The mean nearest-neighbour distance, formation energy and density tabulated here were calculated for 13 crystals that contain titanium. The calculations used PBEsol and were run in Quantum ESPRESSO. The mean atomic mass is not a calculated result but follows directly from the chemical formula.

\begin{tabular}{lrrrr}
\hline
crystal & mean nearest-neighbour distance (Å) & mean atomic mass (u) & formation energy (eV/atom) & density (g/cm³) \\
\hline
ZrTiMoC (P-6m2) & 2.34 & 62 & -0.26 & 7.07 \\
TiTaAl2 (Amm2) & 2.79 & 71 & -0.32 & 7.32 \\
Ti2NbRu3 (P4/mmm) & 2.65 & 82 & -0.57 & 9.36 \\
Ti2HC (R-3m) & 2.11 & 27 & -0.80 & 4.65 \\
TiTa2C3 (P-3m1) & 2.19 & 74 & -0.80 & 11.62 \\
Hf3TiC4 (Cmmm) & 2.25 & 79 & -0.96 & 11.21 \\
ZrTiNb2N4 (R3m) & 2.17 & 48 & -1.57 & 7.52 \\
Ti7CrN8 (P-3m1) & 2.11 & 31 & -1.58 & 5.49 \\
K2TiBr2Cl4 (Imm2) & 2.62 & 48 & -1.78 & 2.91 \\
Ti5VN6 (C2/m) & 2.08 & 31 & -1.84 & 5.66 \\
TiSnO4 (I-4m2) & 1.98 & 38 & -2.38 & 5.03 \\
Ti3VO8 (C2/m) & 1.92 & 27 & -2.94 & 4.41 \\
TiO2 (P4\_12\_12) & 1.81 & 27 & -3.04 & 1.83 \\
\hline
\end{tabular}

On balance, a larger mean nearest-neighbour distance goes with a higher mean atomic mass in this set. One departure from the trend involves K2TiBr2Cl4 and TiTa2C3. The mean nearest-neighbour distance is 2.62 Å for K2TiBr2Cl4 and 2.19 Å for TiTa2C3, whereas the mean atomic mass is 48 u and 74 u respectively, so the mean atomic mass of K2TiBr2Cl4 is lower despite its larger mean nearest-neighbour distance. The largest mean nearest-neighbour distance in the table belongs to TiTaAl2 (2.79 Å). The smallest mean nearest-neighbour distance belongs to TiO2 (1.81 Å).

Calculations of this kind do not show whether all of these crystals can be made, and some exist only on paper.